Volumes per atom for a set of crystals of space group P3m1

Calculations with LDA in SIESTA 5.4.2 gave the volumes per atom of 12 crystals of space group P3m1, which are listed in the table. Mean atomic masses were taken from the formulas, not from the calculations.

| crystal | mean atomic mass (u) | volume per atom (Å³) |
|---|---|---|
| TiWCN | 64.4 | 9.9 |
| Al4PN3 | 22.6 | 12.2 |
| GeSnCO | 54.8 | 14.0 |
| GaIn5N6 | 60.7 | 14.6 |
| Nb2SeS3 | 60.2 | 19.2 |
| Pt2Te2SeS | 126.1 | 20.9 |
| Zr2Se3S | 75.2 | 23.1 |
| Zn4Te2SeS | 78.5 | 24.2 |
| Mo3SnTe7Se | 114.9 | 24.5 |
| AgSbSe2 | 96.9 | 28.0 |
| AlInSbAs | 84.6 | 28.2 |
| Ag2ICl | 94.5 | 28.3 |

Of all entries, Ag2ICl had the largest volume per atom, at 28.3 Å³, and TiWCN the smallest, at 9.9 Å³. A higher mean atomic mass tended to go with a larger volume per atom in this table.

An example that did not follow was Pt2Te2SeS against AlInSbAs. The mean atomic mass was 126.1 u for Pt2Te2SeS and 84.6 u for AlInSbAs, yet the volume per atom of Pt2Te2SeS (20.9 Å³) was smaller than that of AlInSbAs (28.2 Å³). Likewise, TiWCN had a higher mean atomic mass than GeSnCO, 64.4 u compared with 54.8 u. Its volume per atom, at 9.9 Å³, was nevertheless smaller than the 14.0 Å³ recorded for GeSnCO. The 3 crystals that contain nitrogen averaged 12.2 Å³ in volume per atom, while all other crystals averaged 23.4 Å³.